## Crystals of space group P2/m that contain platinum: density and mean nearest-neighbour distance

The table below lists the density and mean nearest-neighbour distance of 6 crystals of space group P2/m that contain platinum, as calculated with PET-MAD-S 1.6 in UPET. The column of mean atomic mass is obtained from the formula of each crystal rather than from the calculations.

| crystal | mean atomic mass (u) | density (g/cm³) | mean nearest-neighbour distance (Å) |
|---|---|---|---|
| Cu2PdPtO4 | 61.6 | 9.1 | 1.9016 |
| Co2PdPtO4 | 60.4 | 9.8 | 1.9183 |
| ZnCoPt2O4 | 72.3 | 11.2 | 1.9222 |
| Co2PtPbO4 | 73.0 | 10.7 | 1.9712 |
| AgAuPt2 | 173.8 | 17.8 | 2.7900 |
| Au2PdPt | 173.9 | 17.7 | 2.8276 |

In general, the density increases with the mean nearest-neighbour distance, although the correspondence is not strict. Co2PtPbO4 departs from this trend. Its mean nearest-neighbour distance is larger than that of ZnCoPt2O4 (1.9712 Å against 1.9222 Å), yet its density is lower (10.7 g/cm³ against 11.2 g/cm³). Separating out the 3 crystals that contain cobalt gives a mean density of 10.6 g/cm³ for this group and 14.9 g/cm³ for the others.